Transverse speed of sound and shear modulus of crystals that contain gallium

The table lists the transverse speed of sound and shear modulus of 12 crystals that contain gallium, calculated with SevenNet-0 in SevenNet. Calculations of this kind do not show whether all of these crystals can be made. Some of them exist only on paper.

| crystal | transverse speed of sound (km/s) | shear modulus (GPa) |
|---|---|---|
| Ga3InAs4 (P-43m) | 2.106 | 23 |
| YAl2GaO6 (R3) | 3.984 | 79 |
| Al3GaSb2As2 (Pm) | 2.233 | 21 |
| Ga3SbP2 (P3m1) | 2.183 | 22 |
| Ga3InSb2As2 (Cm) | 1.816 | 17 |
| GaAlSb2 (R3m) | 1.897 | 17 |
| LaGa2Ag3O6 (C2/m) | 2.243 | 33 |
| Y3GaN4 (R-3m) | 2.703 | 44 |
| MgGa2Te4 (I-4) | 1.456 | 10 |
| Ga5Sb2As2P (R3m) | 1.916 | 19 |
| GaInAg2Se4 (P222_1) | 1.455 | 11 |
| Ga2Au (antifluorite) | 1.004 | 9 |

The transverse speed of sound and the shear modulus largely increase together: the higher the shear modulus, the higher the transverse speed of sound in most cases. One deviation is found for Ga3InAs4 and Al3GaSb2As2. The shear modulus is 23 GPa for Ga3InAs4 and 21 GPa for Al3GaSb2As2, while the transverse speed of sound is 2.106 km/s and 2.233 km/s, so the transverse speed of sound of Ga3InAs4 is lower despite its higher shear modulus.

Of all entries, YAl2GaO6 has the highest transverse speed of sound, at 3.984 km/s, and Ga2Au the lowest, at 1.004 km/s. When the table is divided into the 3 crystals that contain aluminium and the rest, mean values of the transverse speed of sound of 2.705 km/s and 1.876 km/s are found.